I used the unnamed code with HSE06 to calculate the minimum direct gaps for 7 crystals that contain aluminium. The table gives the values I obtained. For the geometry of each crystal I used structures relaxed earlier with r2SCAN+D3(BJ). The column with the mean atomic mass only depends on the formula, so it is not a calculated result.

| crystal | mean atomic mass (u) | minimum direct gap (eV) |
|---|---|---|
| AlGa2In3Se3S3 (Cm) | 70.3 | 1.68 |
| AlB3AsN3 (Pmm2) | 22.0 | 1.81 |
| AlBN2 (Imm2) | 16.5 | 4.00 |
| AlGa2Tl3Se3S3 (Cm) | 92.7 | 0.93 |
| Al2PN (P-6m2) | 24.7 | 2.19 |
| Li3AlGa2Se3S3 (Cm) | 43.4 | 1.96 |
| AlB3PN3 (Pmm2) | 16.6 | 2.58 |

Of all the crystals in the table, AlBN2 has the largest minimum direct gap (4.00 eV) and AlGa2Tl3Se3S3 the smallest (0.93 eV). There is a rough trend in the table. The crystals with a larger minimum direct gap usually have a lower mean atomic mass.

For Al2PN and AlB3AsN3, the relation is reversed. The minimum direct gap of Al2PN is larger (2.19 eV against 1.81 eV), but its mean atomic mass is higher (24.7 u against 22.0 u). The mean minimum direct gap is 1.52 eV among the 3 crystals that contain sulfur and 2.65 eV among those that do not.